The table lists the maximum gap near the Fermi level and maximum atomic spin moment of 11 point defects in crystals that contain aluminium. All values come from calculations with HSE03 in VASP 6.6.1. Before these calculations, a relaxation with r2SCAN fixed the crystal structures.

| crystal | crystal structure | defect | max. gap near the Fermi level (eV) | max. spin moment of an atom (μB) |
|---|---|---|---|---|
| ScAl3O6 | R3 | 16.7% N | 3.2 | 0.6 |
| Al5InN6 | Cm | Al vacancy (site 1 of 5), cell of 35 atoms | 1.8 | 0.5 |
| KAlSiO4 | P6_3 | 12.5% N | 3.8 | 0.6 |
| Al2InSbAs2 | Imm2 | Pb-doped, cell of 30 atoms | 0.2 | 0.1 |
| Sc2AlInN4 | Pmm2 | In vacancy, cell of 31 atoms | 1.2 | 0.3 |
| Al2GaB3N6 | P3m1 | Si-doped, cell of 48 atoms | 1.9 | 0.1 |
| Mg2AlIN2 | I-4m2 | N vacancy, cell of 29 atoms | 1.0 | 0.1 |
| Al2GaInN4 | P-42m | Ti-doped, cell of 32 atoms | 2.3 | 0.9 |
| MnAl2O4 | spinel | O vacancy, cell of 55 atoms | 3.3 | 4.5 |
| AlGaB4N6 | Pm | Ge-doped, cell of 24 atoms | 1.3 | 0.1 |
| Al3B4N7 | R3m | 4.76% C | 2.6 | 0.3 |

At 3.8 eV, the maximum gap near the Fermi level of KAlSiO4 with 12.5% N is the largest in the table. The smallest maximum gap near the Fermi level belongs to Pb-doped Al2InSbAs2, with 0.2 eV. As a rule, the maximum gap near the Fermi level is larger where the maximum atomic spin moment is larger, with some exceptions. One exception involves the In vacancy in Sc2AlInN4 and Si-doped Al2GaB3N6. The maximum atomic spin moment of the In vacancy in Sc2AlInN4 (0.3 μB) exceeds that of Si-doped Al2GaB3N6 (0.1 μB), while its maximum gap near the Fermi level (1.2 eV) is smaller than that of Si-doped Al2GaB3N6 (1.9 eV).